This table contains 13 crystals of space group P3m1. Their formation energy, volume per atom and density were computed in VASP 6.6.1 with SCAN.

| crystal | formation energy (eV/atom) | volume per atom (Å³) | density (g/cm³) |
|---|---|---|---|
| HfTi2W3N6 | -0.931 | 10.1 | 12.49 |
| HfTi2Mo3N6 | -1.064 | 10.1 | 8.82 |
| TiTaNb2C2 | -0.633 | 13.7 | 8.89 |
| LaLuO3 | -3.841 | 14.3 | 8.40 |
| Al2PN | -0.855 | 14.9 | 2.76 |
| Al3AsPN | -0.640 | 17.5 | 3.18 |
| NiAuPdSn | -0.083 | 17.7 | 11.27 |
| SiGe | 0.040 | 21.3 | 3.92 |
| Ga3SbAs2 | -0.270 | 24.7 | 5.39 |
| GaInAs2 | -0.309 | 25.5 | 5.45 |
| Hg4SeS3 | -0.166 | 26.6 | 7.64 |
| Al3BiSbP | -0.199 | 27.0 | 4.53 |
| AlGaBi2 | 0.039 | 32.1 | 6.66 |

A tendency is seen for the formation energy to rise with the volume per atom: a larger volume per atom mostly goes with a higher formation energy. This tendency is not followed by Al3BiSbP and SiGe. Although Al3BiSbP has the larger volume per atom (27.0 Å³, compared with 21.3 Å³ for SiGe), its formation energy of -0.199 eV/atom is lower than the 0.040 eV/atom of SiGe. A mean volume per atom of 11.3 Å³ is found for the 3 crystals that contain titanium, compared with 22.2 Å³ for the rest.